# A table of computed change in volume per atom and distance to the site's neighbours for point defects in crystals that contain fluorine

We report the change in volume per atom and distance to the site's neighbours of 19 point defects in crystals that contain fluorine. All values were computed with SevenNet-l3i5 in SevenNet.

```json
[
  {"crystal": "Sc2H3F3", "crystal structure": "R32", "defect": "O-doped, cell of 32 atoms", "change in volume (%)": -17.5, "mean distance to neighbours (Å)": 1.861},
  {"crystal": "RbLuF4", "crystal structure": "R-3m", "defect": "Sr-doped, cell of 24 atoms", "change in volume (%)": -3.0, "mean distance to neighbours (Å)": 2.477},
  {"crystal": "CaSnF6", "crystal structure": "R-3", "defect": "Ga-doped, cell of 32 atoms", "change in volume (%)": -2.5, "mean distance to neighbours (Å)": 1.934},
  {"crystal": "MnF2", "crystal structure": "P4_2/mnm", "defect": "Fe-doped, cell of 24 atoms", "change in volume (%)": -1.1, "mean distance to neighbours (Å)": 2.107},
  {"crystal": "SrF2", "crystal structure": "fluorite", "defect": "Ag-doped, cell of 24 atoms", "change in volume (%)": -0.8, "mean distance to neighbours (Å)": 2.474},
  {"crystal": "Ca3PbF8", "crystal structure": "Cmmm", "defect": "O-doped, cell of 24 atoms", "change in volume (%)": -0.7, "mean distance to neighbours (Å)": 2.666},
  {"crystal": "CaCrF4", "crystal structure": "I4/mcm", "defect": "H-doped, cell of 24 atoms", "change in volume (%)": -0.4, "mean distance to neighbours (Å)": 1.917},
  {"crystal": "La2Y2N3F3", "crystal structure": "Pm", "defect": "12.5% Sr", "change in volume (%)": 0.0, "mean distance to neighbours (Å)": 2.647},
  {"crystal": "LiBiF6", "crystal structure": "R-3", "defect": "Sn-doped, cell of 32 atoms", "change in volume (%)": 0.1, "mean distance to neighbours (Å)": 2.013},
  {"crystal": "LiRhF6", "crystal structure": "R-3", "defect": "Mo-doped, cell of 32 atoms", "change in volume (%)": 0.1, "mean distance to neighbours (Å)": 1.875},
  {"crystal": "Sr2Ti2Sb2OF2", "crystal structure": "I4/mmm", "defect": "Sn-doped, cell of 36 atoms", "change in volume (%)": 0.1, "mean distance to neighbours (Å)": 2.919},
  {"crystal": "LuYF6", "crystal structure": "P2/m", "defect": "Zr-doped, cell of 32 atoms", "change in volume (%)": 1.0, "mean distance to neighbours (Å)": 2.223},
  {"crystal": "Ag2F", "crystal structure": "CdI2 type", "defect": "25% Na", "change in volume (%)": 1.2, "mean distance to neighbours (Å)": 2.138},
  {"crystal": "KNb4O5F", "crystal structure": "P4/mmm", "defect": "10% B", "change in volume (%)": 1.2, "mean distance to neighbours (Å)": 2.152},
  {"crystal": "CsKAs2F12", "crystal structure": "P-1", "defect": "16.7% Si", "change in volume (%)": 1.3, "mean distance to neighbours (Å)": 1.724},
  {"crystal": "LaH2F", "crystal structure": "P6/mmm", "defect": "6.25% O", "change in volume (%)": 2.2, "mean distance to neighbours (Å)": 2.369},
  {"crystal": "SrClF", "crystal structure": "P4/nmm", "defect": "K-doped, cell of 24 atoms", "change in volume (%)": 3.2, "mean distance to neighbours (Å)": 2.712},
  {"crystal": "CaF2", "crystal structure": "I4/mmm", "defect": "25% O, −2% biaxial strain in the (001) plane", "change in volume (%)": 3.3, "mean distance to neighbours (Å)": 2.414},
  {"crystal": "MgF2", "crystal structure": "rutile", "defect": "S-doped, cell of 24 atoms", "change in volume (%)": 6.4, "mean distance to neighbours (Å)": 2.367}
]
```

The distance to the site's neighbours spans from 1.724 Å for CsKAs2F12 with 16.7% Si to 2.919 Å for Sn-doped Sr2Ti2Sb2OF2. In this set, the change in volume per atom does not follow the distance to the site's neighbours in any clear way. The mean distance to the site's neighbours is 2.702 Å over the 3 crystals that contain strontium. It is 2.180 Å over the remaining crystals.